# Films with (11-20) faces that contain silicon: calculated ionisation energy, surface energy relative to the bulk and H2 and minimum direct gap

The following table gives the ionisation energy, surface energy relative to the bulk and H2 and minimum direct gap of 12 films with (11-20) faces that contain silicon, as calculated with PBEsol in VASP.

| crystal | crystal structure | film | ionisation energy (eV) | surface energy against bulk and H2 (J/m²) | minimum direct gap (eV) |
|---|---|---|---|---|---|
| Si2Ge3Sn(11-20) | P3m1 | 6.1 Å, H-capped | 4.669 | 0.2 | 1.39 |
| Si3Ge(11-20) | P3m1 | 3.9 Å, H-capped | 5.571 | 0.2 | 3.07 |
| SiGe2Sn(11-20) | P3m1 | 4.1 Å, H-capped | 5.423 | 0.3 | 2.76 |
| Si3GeSn2(11-20) | P3m1 | 4.1 Å, H-capped | 4.981 | 0.2 | 1.94 |
| SiGe(11-20) | R-3m | 5.9 Å, H-capped | 4.694 | 0.2 | 1.41 |
| SiGe3(11-20) | P3m1 | 9.9 Å, H-capped | 4.507 | 0.3 | 1.31 |
| Si2Ge(11-20) | P3m1 | 3.9 Å, H-capped | 5.012 | 0.2 | 2.05 |
| Si5Sn(11-20) | P3m1 | 7.9 Å, H-capped | 4.665 | 0.1 | 1.08 |
| Si3Sn(11-20) | P3m1 | 6.0 Å, H-capped | 5.104 | 0.2 | 2.31 |
| SiGeSn2(11-20) | R3m | 8.5 Å, H-capped | 4.509 | 0.1 | 0.91 |
| SiC(11-20) | wurtzite | 7.7 Å, H-capped | 5.153 | 0.0 | 2.89 |
| Si(11-20) | P6_3/mmc | 5.7 Å, H-capped | 5.202 | 0.2 | 2.26 |

The highest ionisation energy in the table was found for Si3Ge(11-20) (5.571 eV), the lowest for SiGe3(11-20) (4.507 eV). Crystals with a higher ionisation energy generally also had a larger minimum direct gap. A comparison of SiGe2Sn(11-20) and SiC(11-20) gave a contrary result: SiGe2Sn(11-20) had a higher ionisation energy (5.423 eV, against 5.153 eV for SiC(11-20)), but its minimum direct gap was smaller (2.76 eV, against 2.89 eV).